# Minimum direct gap, formation energy and density of crystals that contain tellurium: calculated values

The minimum direct gap, formation energy and density of 9 crystals that contain tellurium are given below. These values come from calculations with optPBE-vdW in VASP.

\begin{tabular}{lrrr}
\hline
crystal & minimum direct gap (eV) & formation energy (eV/atom) & density (g/cm³) \\
\hline
Sc3AgAs2Te2 (P-4m2) & 1.0 & -0.80 & 4.6 \\
MgZnTe2 (P3m1) & 1.2 & -0.69 & 4.4 \\
ScGe2BiTe5 (P3m1) & 0.7 & -0.44 & 6.2 \\
ZnCdTe2 (P3m1) & 0.5 & -0.43 & 5.4 \\
ScGe2SbTe5 (P3m1) & 0.5 & -0.41 & 5.8 \\
ZnBeTe2 (P3m1) & 1.7 & -0.40 & 5.2 \\
Zn2AlAuTe4 (I-42m) & 0.5 & -0.38 & 5.9 \\
ZnInPTe (R3m) & 0.2 & -0.34 & 5.0 \\
Sb2TeSe2 (R3m) & 0.4 & -0.23 & 5.8 \\
\hline
\end{tabular}

Compare any two crystals in the table. In most cases, the one with the larger minimum direct gap has the lower formation energy. ZnBeTe2 and ScGe2BiTe5 run against this tendency. Although ZnBeTe2 has the larger minimum direct gap (1.7 eV, compared with 0.7 eV for ScGe2BiTe5), its formation energy of -0.40 eV/atom is higher than the -0.44 eV/atom of ScGe2BiTe5.